# A table of distance to the site's neighbours and change in volume per atom for point defects in crystals that contain aluminium

For 13 point defects in crystals that contain aluminium, the distance to the site's neighbours and change in volume per atom were calculated with PBEsol. The calculations were done in VASP. The table shows the results.

| crystal | crystal structure | defect | mean distance to neighbours (Å) | change in volume (%) |
|---|---|---|---|---|
| Zr3Hf3Al2N2 | Amm2 | 16.7% Ga | 2.848 | −0.350 |
| LiAl2AgPd4 | R-3m | Cu-doped, cell of 32 atoms | 2.784 | −1.264 |
| Al3Ni | Pmmm | Ge-doped, cell of 32 atoms | 2.779 | 0.257 |
| Al3Cu5 | C2/m | Zn-doped, cell of 24 atoms | 2.630 | 0.809 |
| Al2AsP | Cm | 11.1% Te, −3.6% biaxial strain in the (11-20) plane | 2.628 | 1.020 |
| AlGa2AsP2 | P3m1 | Sn-doped, cell of 24 atoms | 2.576 | 2.069 |
| LiAl2Pd | Heusler | 12.5% Ni | 2.536 | −1.246 |
| AlGaIn2N4 | I-4 | 12.5% Cd | 2.226 | 0.256 |
| TaAlO4 | P2/c | Zr-doped, cell of 24 atoms | 2.101 | 1.456 |
| Al2Ga3InN6 | P3m1 | Mg-doped, cell of 36 atoms | 2.075 | 1.280 |
| AlGa3In2N6 | Cm | Ge-doped, cell of 36 atoms | 1.907 | −1.063 |
| ZnAl2SnO6 | P-3m1 | Ge-doped, cell of 40 atoms | 1.847 | −0.888 |
| Mn2AlB2 | Cmmm | 10% C | 1.680 | 0.048 |

The largest distance to the site's neighbours in the table belongs to Zr3Hf3Al2N2 with 16.7% Ga (2.848 Å). The smallest distance to the site's neighbours belongs to Mn2AlB2 with 10% C (1.680 Å). I could not find a clear trend between the change in volume per atom and the distance to the site's neighbours in this table. The 3 crystals that contain indium have a mean distance to the site's neighbours of 2.069 Å. The other crystals have a mean distance to the site's neighbours of 2.441 Å.